Point defects in crystals that contain selenium: defect formation energy and maximum gap near the Fermi level

Using VASP 6.6.1 with PBEsol, we computed the defect formation energy and maximum gap near the Fermi level of 13 point defects in crystals that contain selenium. The table summarizes the results.

\begin{tabular}{lrrrr}
\hline
crystal & crystal structure & defect & defect formation energy (eV) & max. gap near the Fermi level (eV) \\
\hline
Cd2SeS & R3m & S-on-Se antisite, cell of 28 atoms & -0.15 & 0.65 \\
Mg2SeS & Cm & Se-on-S antisite (site 1 of 3), cell of 36 atoms & 0.41 & 2.78 \\
Bi5SbTe8Se & – & Bi-on-Te antisite (site 2 of 8), sheet, cell of 30 atoms & 1.03 & 0.70 \\
Ge2Sb4Te5Se3 & – & Te vacancy (site 1 of 5), sheet, cell of 27 atoms & 1.48 & 0.26 \\
Cd2TeSe & P-4m2 & Te interstitial, cell of 33 atoms & 1.51 & 0.40 \\
HgCdSe2 & Cm & Se vacancy (site 4 of 6), cell of 23 atoms & 1.65 & 0.49 \\
Sn4Se5S3 & Cm & S-on-Sn antisite (next to 1 S and 5 Se), cell of 24 atoms & 2.16 & 0.36 \\
MgHgTeSe & P3m1 & Se vacancy, cell of 35 atoms & 2.33 & 0.49 \\
Ga2SeS & – & Se vacancy, sheet, cell of 31 atoms & 2.74 & 1.14 \\
Zn2Cd2TeSe3 & P3m1 & Cd vacancy (next to 4 Se), cell of 31 atoms & 2.80 & 0.80 \\
Cd3HgSe4 & P-43m & Cd vacancy, cell of 31 atoms & 3.06 & 0.27 \\
BaSe & rock salt & Se interstitial, cell of 33 atoms & 5.40 & 1.62 \\
Rb4TiSe4 & P-43m & Ti vacancy, cell of 35 atoms & 7.16 & 2.15 \\
\hline
\end{tabular}

The largest maximum gap near the Fermi level in the table belongs to the Se-on-S antisite in Mg2SeS (2.78 eV), the smallest to the Te vacancy in Ge2Sb4Te5Se3 (0.26 eV). Within this set, defect formation energy and maximum gap near the Fermi level appear unrelated. All defects are taken as neutral. Their energies refer to atoms exchanged with the pure elements.